Calculated density of states near the Fermi level, mean nearest-neighbour distance and work function for films with (10-11) faces

Let's start with the table. It holds the density of states near the Fermi level, mean nearest-neighbour distance and work function of 16 films with (10-11) faces, all computed with PBEsol in the unnamed code.

```
crystal             crystal structure                     film  DOS within 0.2 eV of the Fermi level (states/eV per atom)  mean nearest-neighbour distance (Å)  work function (eV)
ThAg2(10-11)                   P6/mmm                   10.3 Å                                                        0.8                                2.881                 3.6
Ag4Au2Pd21(10-11)                   –  11 Å, Au at the surface                                                        1.6                                2.694                 5.2
Ir3W(10-11)                  P6_3/mmc                   12.9 Å                                                        0.8                                2.639                 5.0
Ta18Al19Si2(10-11)                  –  13 Å, Si at the surface                                                        0.6                                2.618                 4.0
InFe4Sn3(10-11)                     –   8 Å, In at the surface                                                        1.0                                2.542                 4.3
Ta6V7(10-11)                     R-3m                    4.3 Å                                                        1.6                                2.462                 4.2
FeNi2Pt2(10-11)                  R-3m                    9.1 Å                                                        1.3                                2.458                 5.2
ZrCo6Si6(10-11)                P6/mmm                    3.7 Å                                                        1.0                                2.281                 4.9
ZrO(10-11)                      P-62m                    7.8 Å                                                        0.4                                2.111                 3.3
Zr2Hf5B14(10-11)                    –  15 Å, Zr at the surface                                                        0.2                                2.008                 4.1
Hf5V2B14(10-11)                     –   15 Å, V at the surface                                                        0.2                                1.990                 4.9
Mo2O3(10-11)                        –   10 Å, O at the surface                                                        0.4                                1.987                 4.0
TiO(10-11)                      P-62m                    9.5 Å                                                        0.5                                1.964                 3.5
Mg3Sc2B10(10-11)                    –  11 Å, Sc at the surface                                                        0.2                                1.950                 3.8
Mg3Au2B10(10-11)                    –  11 Å, Au at the surface                                                        0.2                                1.923                 4.7
CrB2(10-11)                    P6/mmm                    9.6 Å                                                        0.5                                1.838                 5.2
```

In general, a higher density of states near the Fermi level comes with a larger mean nearest-neighbour distance in this table, with some exceptions. Ta6V7(10-11) and ThAg2(10-11) go against the trend. Ta6V7(10-11) has the higher density of states near the Fermi level of the two (1.6 states/eV per atom versus 0.8 states/eV per atom), but its mean nearest-neighbour distance of 2.462 Å is smaller than the 2.881 Å we get for ThAg2(10-11). Comparing CrB2(10-11) with Zr2Hf5B14(10-11) likewise goes against the trend. With 0.5 states/eV per atom, CrB2(10-11) has a higher density of states near the Fermi level than Zr2Hf5B14(10-11) at 0.2 states/eV per atom, but CrB2(10-11) ends up with a mean nearest-neighbour distance of 1.838 Å, which is smaller than the 2.008 Å we get for Zr2Hf5B14(10-11). Of all the crystals here, ThAg2(10-11) has the largest mean nearest-neighbour distance, at 2.881 Å, and CrB2(10-11) has the smallest, at 1.838 Å.